# Worked example on point defects in crystals that contain iridium: defect formation energy, outward shift of the neighbours and maximum shift of a host atom

Using UPET with PET-OMat-S, the defect formation energy, outward shift of the neighbours and maximum shift of a host atom were calculated for each of 11 point defects in crystals that contain iridium, and the table records the results.

| crystal | crystal structure | defect | defect formation energy (eV) | mean outward shift of neighbours (Å) | max. shift of a host atom (Å) |
|---|---|---|---|---|---|
| Al3CuIrMo3 | P3m1 | Ir-on-Cu antisite, cell of 32 atoms | −2.090 | −0.005 | 0.12 |
| Ni3IrSi2Ge2 | I4mm | Si-on-Ge antisite (6-fold site), cell of 32 atoms | −0.569 | −0.074 | 0.10 |
| Mn2FeIr | Heusler | Ir-on-Fe antisite, cell of 32 atoms | −0.454 | 0.049 | 0.05 |
| NiIrSi2 | Pmm2 | Ni-on-Si antisite (next to 2 Ir, 4 Ni and 6 Si), cell of 32 atoms | 0.914 | −0.009 | 0.16 |
| PtIr7 | Cmmm | Pt vacancy, cell of 31 atoms | 1.647 | −0.059 | 0.07 |
| Ni3IrSi4 | Pm | Si-on-Ni antisite (site 1 of 3), cell of 32 atoms | 2.021 | 0.048 | 0.30 |
| TaIr3 | Cu3Au type | Ta vacancy, cell of 31 atoms | 2.106 | −0.013 | 0.01 |
| Al2CoIr | P4/mmm | Ir-on-Al antisite, cell of 32 atoms | 2.579 | 0.016 | 0.10 |
| IrO2 | P4_2/mnm | Ir vacancy, cell of 23 atoms | 2.628 | 0.104 | 0.13 |
| TiIrSi | Pnma | Si-on-Ti antisite, cell of 24 atoms | 3.218 | 0.008 | 0.30 |
| TiIrO4 | I-4m2 | Ir-on-Ti antisite, cell of 30 atoms | 7.300 | 0.023 | 0.05 |

We found no clear connection between outward shift of the neighbours and maximum shift of a host atom among these crystals. Taking only the 4 crystals that contain silicon, we obtained a mean maximum shift of a host atom of 0.21 Å, compared with 0.08 Å for all others. All defects were taken as neutral. Their energies referred to atoms exchanged with the pure elements.